Computed band gap, mean nearest-neighbour distance and formation energy of crystals that contain selenium

The table below lists the band gap, mean nearest-neighbour distance and formation energy of 14 crystals that contain selenium. All values were calculated with HSE06 in the unnamed code.

| crystal | structure | band gap (eV) | mean nearest-neighbour distance (Å) | formation energy (eV/atom) |
|---|---|---|---|---|
| AlSe | rock salt | 0.00 | 2.709 | -0.462 |
| Cu3AsSe2S2 | Cmm2 | 0.00 | 2.302 | -0.241 |
| Hg5Te2Se3 | R3m | 0.00 | 2.704 | -0.288 |
| HgPb3Se4 | P-43m | 0.25 | 2.806 | -0.341 |
| CdSn4Se5 | I4/m | 0.35 | 2.873 | -0.432 |
| Ba2HfSe4 | I4/mmm | 1.17 | 2.784 | -1.959 |
| In2Cu2SeS3 | C2 | 1.18 | 2.390 | -0.628 |
| Zn2CdSe3 | I2_12_12_1 | 1.21 | 2.534 | -0.669 |
| Ga2Ag2TeSe3 | C2 | 1.32 | 2.512 | -0.526 |
| MgCd4Te4Se | R3m | 1.39 | 2.774 | -0.711 |
| ZnSe | R3m | 2.36 | 2.468 | -0.871 |
| Y3BiSe2O4 | Amm2 | 2.53 | 2.425 | -2.678 |
| SrAlGaSe4 | P4/nbm | 2.76 | 2.526 | -1.318 |
| Zn3Be2SeS4 | I-4m2 | 3.87 | 2.253 | -0.986 |

When the crystals were compared, those with a higher formation energy mostly had a smaller band gap. The trend was broken by MgCd4Te4Se and Ba2HfSe4: although the formation energy of MgCd4Te4Se (-0.711 eV/atom) was higher than that of Ba2HfSe4 (-1.959 eV/atom), its band gap (1.39 eV) was larger than that of Ba2HfSe4 (1.17 eV). Of all the crystals in the table, Cu3AsSe2S2 had the highest formation energy (-0.241 eV/atom), and Y3BiSe2O4 had the lowest formation energy (-2.678 eV/atom).